Calculated values of ionisation energy and electron affinity are given below for 13 films that contain oxygen. All were obtained with LDA in VASP.

| crystal | crystal structure | film | ionisation energy (eV) | electron affinity (eV) |
|---|---|---|---|---|
| LaNdO3(11-20) | P3m1 | 3.8 Å | 2.572 | 2.5 |
| CsKO(110) | half-Heusler | 7.0 Å | 2.591 | 1.6 |
| BaCO3(001) | Pnma | 13.3 Å | 4.428 | 0.7 |
| ScAlCu2O4(11-20) | P-3m1 | 4.5 Å | 4.515 | 3.1 |
| BaCu2PbO3(100) | – | 13 Å, Pb at the surface | 4.607 | 3.6 |
| Ta2O5(010) | Cmmm | 6.5 Å | 5.916 | 4.1 |
| Au4S3O3(100) | C2 | 17.1 Å | 6.049 | 5.8 |
| CdO(110) | zinc blende | 14.2 Å | 6.057 | 5.8 |
| BaBiClO2(100) | Cmcm | 11.6 Å | 6.242 | 4.4 |
| CdSnO3(0001) | R-3 | 19.7 Å | 6.672 | 5.2 |
| AgTcO4(001) | I4_1/a | 5.5 Å | 7.029 | 6.0 |
| GeO2(101) | rutile | 7.2 Å | 7.771 | 6.6 |
| SiO2(110) | rutile | 11.8 Å | 8.246 | 4.3 |

A larger electron affinity mostly goes with a higher ionisation energy. The tendency does not hold for Au4S3O3(100) compared with SiO2(110). With electron affinity values of 5.8 eV and 4.3 eV, their ionisation energies are 6.049 eV and 8.246 eV, so the ionisation energy of Au4S3O3(100) is lower. The ionisation energy is highest for SiO2(110), with 8.246 eV, and lowest for LaNdO3(11-20), with 2.572 eV.